## Table: density, basal-plane product of resistivity and mean free path and mean nearest-neighbour distance of elemental crystals

The 7 elemental crystals in the following table were each treated with optB88-vdW in VASP 6.6.1, and the table shows the calculated density, basal-plane product of resistivity and mean free path and mean nearest-neighbour distance.

| crystal | structure | density (g/cm³) | basal-plane product of resistivity and mean free path (×10⁻¹⁶ Ω m²) | mean nearest-neighbour distance (Å) |
|---|---|---|---|---|
| Be | hcp | 1.9 | 17.684 | 2.2132 |
| Ru | hcp | 12.2 | 5.118 | 2.6627 |
| Ti | P6/mmm | 4.7 | 13.211 | 2.6881 |
| Os | hcp | 21.9 | 6.314 | 2.7011 |
| Tc | hcp | 11.3 | 5.606 | 2.7108 |
| Re | hcp | 20.6 | 6.898 | 2.7578 |
| Ti | hcp | 4.7 | 12.523 | 2.8572 |

Of the crystals in the table, Be has the largest basal-plane product of resistivity and mean free path (17.684 ×10⁻¹⁶ Ω m²) and Ru the smallest basal-plane product of resistivity and mean free path (5.118 ×10⁻¹⁶ Ω m²). If the crystals are compared in pairs, the one with the larger basal-plane product of resistivity and mean free path usually has the lower density. Compare Os with Ru: Os has the larger basal-plane product of resistivity and mean free path (6.314 ×10⁻¹⁶ Ω m² against 5.118 ×10⁻¹⁶ Ω m²) but the higher density (21.9 g/cm³ against 12.2 g/cm³).